## Calculated minimum direct gap, electron affinity and ionisation energy of films with (001) faces

Listed below are 12 films with (001) faces with their minimum direct gap, electron affinity and ionisation energy. The values were calculated in PySCF at the PBE level.

```
crystal        crystal structure                     film  minimum direct gap (eV)  electron affinity (eV)  ionisation energy (eV)
SnS2(001)                  Fd-3m                   13.2 Å                    0.758                     5.4                    6.11
MgTe(001)                      –  12 Å, Te at the surface                    0.887                     4.8                    5.39
Mg2TeSe(001)                   –  12 Å, Se at the surface                    1.004                     4.0                    4.97
PbS(001)               rock salt                   12.0 Å                    1.356                     3.1                    4.49
Ge(001)                  diamond          4.3 Å, H-capped                    2.170                     3.0                    5.16
BaS(001)               rock salt                    9.6 Å                    2.260                     1.9                    4.15
KNa2F3(001)                    –   8 Å, Na at the surface                    4.783                     1.8                    6.52
Sr3Ca2O5(001)                  –  13 Å, Ca at the surface                    3.153                     1.2                    4.18
SrO(001)                       –  13 Å, Sr at the surface                    2.721                     0.8                    3.50
KF(001)                        –    8 Å, K at the surface                    5.234                     0.7                    5.96
Ba2Sr3O5(001)                  –  13 Å, Ba at the surface                    1.809                     0.5                    2.11
Rb2KF3(001)                    –   8 Å, Rb at the surface                    4.973                     0.5                    5.35
```

Crystals with a larger minimum direct gap mostly had a smaller electron affinity. One counterexample was KNa2F3(001), whose minimum direct gap of 4.783 eV was larger than that of Ba2Sr3O5(001), at 1.809 eV. Its electron affinity, 1.8 eV, was nevertheless larger than the 0.5 eV found for Ba2Sr3O5(001). Of the crystals in the table, 3 contain oxygen. Their electron affinity averaged 0.8 eV, whereas the others averaged 2.8 eV.